Table of calculated densities of states near the Fermi level for crystals that contain zinc

The table below lists the densities of states near the Fermi level of 16 crystals that contain zinc, calculated with revPBE in SIESTA. All calculations were performed on structures that had been relaxed beforehand with PBE. The mean atomic mass is obtained from the composition and does not depend on the calculations.

```
crystal              mean atomic mass (u)  DOS within 0.2 eV of the Fermi level (states/eV per atom)
Zn2TeSe (P-6m2)                        84                                                       0.19
ZnCu4 (I4/m)                           64                                                       0.28
LiZn (Fd-3m)                           36                                                       0.31
ZrZnAgC2 (I-4m2)                       58                                                       0.42
ZnCdFeNi (Pmm2)                        73                                                       0.61
ZnCo (P6/mmm)                          62                                                       0.67
ZnNi3N (Pm-3m)                         51                                                       0.70
YNbZnCo (Amm2)                         77                                                       0.79
Mn3Zn2Cr3C2 (P-4m2)                    48                                                       0.82
ZnCo3N (Pm-3m)                         51                                                       0.89
YNbZnPt (Pm)                          111                                                       0.90
ZnFe3N (Pm-3m)                         49                                                       0.90
Mn3ZnN (Pm-3m)                         49                                                       0.91
Mn3Zn2Cr3C2 (P4mm)                     48                                                       0.94
YNbZnPd (Pm)                           88                                                       1.00
YNbZnNi (Pm)                           76                                                       1.03
```

Of the crystals in the table, YNbZnNi has the highest density of states near the Fermi level at 1.03 states/eV per atom, and Zn2TeSe the lowest at 0.19 states/eV per atom. In this table, the mean atomic mass shows no clear dependence on the density of states near the Fermi level. For the 4 crystals that contain yttrium, the density of states near the Fermi level averages 0.93 states/eV per atom. The corresponding figure for the other crystals is 0.64 states/eV per atom.